**Computed formation energy and band gap of selected crystals of space group Amm2 that contain sulfur**

For 15 crystals of space group Amm2 that contain sulfur, the table lists formation energy and band gap as calculated at the PBE level in GPAW.

| crystal | formation energy (eV/atom) | band gap (eV) |
|---|---|---|
| Ga4In4TeSe6S | -0.4726 | 0.0 |
| Cd3CoSeS3 | -0.4511 | 0.4 |
| Li3PSeS3 | -0.8917 | 2.4 |
| Sr2Zr2Se5S | -1.5144 | 0.0 |
| NaLaHf2S6 | -1.5523 | 0.9 |
| Cu4SeS | -0.0824 | 0.0 |
| Zn4SeS3 | -0.7865 | 1.6 |
| Ba2Zr2Se5S | -1.6491 | 0.0 |
| Cd3CoSe3S | -0.4234 | 0.2 |
| ZrGeS3O | -1.0180 | 0.0 |
| Mg3ZnSeS3 | -1.2395 | 2.4 |
| TaNbS5 | -0.6332 | 0.0 |
| Cd4TeSe2S | -0.5706 | 0.2 |
| Ga4Tl4Te6SeS | -0.4127 | 0.5 |
| Zn4TeS3 | -0.6775 | 0.6 |

The band gap and the formation energy do not follow each other in any clear way here. At the top end of formation energy is Cu4SeS with -0.0824 eV/atom. At the bottom end is Ba2Zr2Se5S with -1.6491 eV/atom.